### Calculated bulk modulus and volume per atom of crystals that contain aluminium

The following table reports calculated bulk modulus and volume per atom for 8 crystals that contain aluminium, obtained with PET-OMAD-S in UPET. The mean atomic mass is determined by the composition and is therefore not an outcome of the calculations. Whether all of these crystals can actually be made is not something these calculations can show, and some are known only on paper.

| crystal | bulk modulus (GPa) | volume per atom (Å³) | mean atomic mass (u) |
|---|---|---|---|
| AlInB2N4 (P3m1) | 216.61 | 9.2 | 27.4 |
| Al3GaSb3As (R3m) | 53.63 | 27.4 | 73.9 |
| Sc4AlInN6 (Cmmm) | 193.11 | 11.0 | 33.8 |
| Ti4AlGaC2 (P-3m1) | 132.58 | 13.5 | 39.0 |
| Ta3Al5 (Pmmm) | 143.07 | 16.0 | 84.7 |
| Al3Sb2As (Imm2) | 55.93 | 26.9 | 66.6 |
| TiAlGa (I4_1md) | 101.17 | 15.3 | 48.2 |
| ScAlN2 (R3m) | 163.11 | 12.3 | 25.0 |

For the majority of entries, a crystal whose bulk modulus is higher than that of another has a smaller volume per atom. For Ta3Al5 and Ti4AlGaC2 the trend is reversed: Ta3Al5 has the higher bulk modulus of the two (143.07 GPa against 132.58 GPa), while its volume per atom is larger (16.0 Å³ against 13.5 Å³). The bulk modulus ranges from 53.63 GPa for Al3GaSb3As to 216.61 GPa for AlInB2N4.